The table below lists the effective electron mass, volume per atom, band gap and effective hole mass of 10 crystals that contain sodium, all calculated with LDA in SIESTA.

```
crystal        structure  electron mass (mₑ)  volume per atom (Å³)  band gap (eV)  hole mass (mₑ)
Na2HI             P4/mmm                 0.4                25.581           2.71             1.1
RbNaPb2F6         P4/mmm                 0.4                19.564           2.34             1.1
NaLi5Br2Cl4         C2/m                 0.4                17.706           5.36             1.0
NaLi5As2            P3m1                 0.3                16.624           0.76             0.5
NaTaN2              R-3m                 0.6                11.481           1.24             0.3
NaNbN2              R-3m                 0.6                11.522           0.95             0.3
BaNaP              P-62m                 0.3                26.800           0.69             0.3
NaIn2CuTe2Se2         C2                 0.1                29.131           0.35             0.1
RbNaPb2Br6        P4/mmm                 0.2                38.766           1.24             0.1
RbNaPb2I6         P4/mmm                 0.1                47.161           1.04             0.1
```

On the whole, crystals with a larger volume per atom have a smaller effective electron mass, though the rule is not strict. One pair that breaks the pattern is Na2HI and NaLi5As2. Although Na2HI has a larger volume per atom (25.581 Å³, compared with 16.624 Å³ for NaLi5As2), its effective electron mass is larger (0.4 mₑ, compared with 0.3 mₑ). No crystal in the table has a volume per atom above that of RbNaPb2I6, which comes to 47.161 Å³, and none falls below that of NaTaN2, at 11.481 Å³.